For 9 crystals that contain oxygen, the effective hole mass, minimum direct gap and effective electron mass were calculated with revPBE+D3(BJ) using CP2K, and the results are given in the following table. Relaxation of the crystal structures had been carried out beforehand with PBE.

| crystal | hole mass (mₑ) | minimum direct gap (eV) | electron mass (mₑ) |
|---|---|---|---|
| SiO2 (C2) | 4.6 | 6.892 | 1.78 |
| CaGe2O5 (P-1) | 2.7 | 2.402 | 0.34 |
| SrSnO3 (Pnma) | 2.2 | 1.810 | 0.40 |
| LiGaSn2O6 (R3) | 2.1 | 2.034 | 0.25 |
| GaInSn2O6 (R3) | 2.0 | 1.525 | 1.24 |
| CaZn3O4 (Pm) | 0.8 | 1.410 | 0.23 |
| SrMgTeO (Cmcm) | 0.5 | 1.764 | 0.24 |
| SrZnTeO (Cmcm) | 0.3 | 1.430 | 0.19 |
| SrCdTeO (Cmcm) | 0.2 | 0.363 | 0.11 |

The table showed a tendency for the minimum direct gap to be larger in crystals where the effective hole mass was larger. This tendency did not hold for SrSnO3 and LiGaSn2O6. Although SrSnO3 had the larger effective hole mass (2.2 mₑ against 2.1 mₑ), its minimum direct gap of 1.810 eV was smaller than the 2.034 eV of LiGaSn2O6. Of the crystals in the table, SiO2 had the largest minimum direct gap, at 6.892 eV, and SrCdTeO the smallest, at 0.363 eV.